The density of states near the Fermi level, distance to the site's neighbours and substitution energy shown here for 11 lead-doped crystals were obtained by calculation, with LDA as the method and VASP as the program.

```
crystal      crystal structure                                                               defect  DOS within 0.4 eV of the Fermi level (states/eV per atom)  mean distance to neighbours (Å)  substitution energy (eV)
LiInO                     Cmmm  Pb-doped, −0.8% biaxial strain in the (110) plane, cell of 24 atoms                                                      0.146                           2.2889                       0.4
Ta3Nb2                    C2/m                                           Pb-doped, cell of 25 atoms                                                      1.055                           2.9308                       0.4
TiMnIn2O6                P-6m2                                           Pb-doped, cell of 30 atoms                                                      0.226                           2.4897                       0.5
AgAu2Sn                  P-6m2                                           Pb-doped, cell of 32 atoms                                                      0.456                           2.8771                       0.3
Ag3Bi               Cu3Au type                                           Pb-doped, cell of 32 atoms                                                      0.295                           2.9778                       0.0
Al2In2Sb3As                R3m                                           Pb-doped, cell of 32 atoms                                                      0.120                           2.8699                       1.0
Al10WMo                   P312                                           Pb-doped, cell of 36 atoms                                                      0.203                           2.8544                       2.1
Zr4CdSnC2                P-6m2                                           Pb-doped, cell of 32 atoms                                                      0.487                           3.1992                       0.5
ZrHfTiN3                  P3m1                                           Pb-doped, cell of 24 atoms                                                      0.311                           2.3973                       7.9
La2Sb                   I4/mmm                                           Pb-doped, cell of 30 atoms                                                      1.152                           3.3367                       1.3
Ca3Rh4Sn13               Pm-3n                                           Pb-doped, cell of 40 atoms                                                      0.393                           3.3332                       0.1
```

The distance to the site's neighbours spans from 2.2889 Å for Pb-doped LiInO up to 3.3367 Å for Pb-doped La2Sb. As a rule, though not a strict one, the crystals with a higher density of states near the Fermi level are also those with a larger distance to the site's neighbours. Pb-doped Ta3Nb2 does not fit this tendency: its density of states near the Fermi level is higher than that of Pb-doped Ca3Rh4Sn13 (1.055 states/eV per atom against 0.393 states/eV per atom), yet its distance to the site's neighbours is smaller (2.9308 Å against 3.3332 Å). If we separate out the 3 crystals that contain indium, their mean distance to the site's neighbours is 2.5495 Å, against 2.9883 Å for the rest.

Each defect is neutral, and its energy is for atoms exchanged with the pure elements.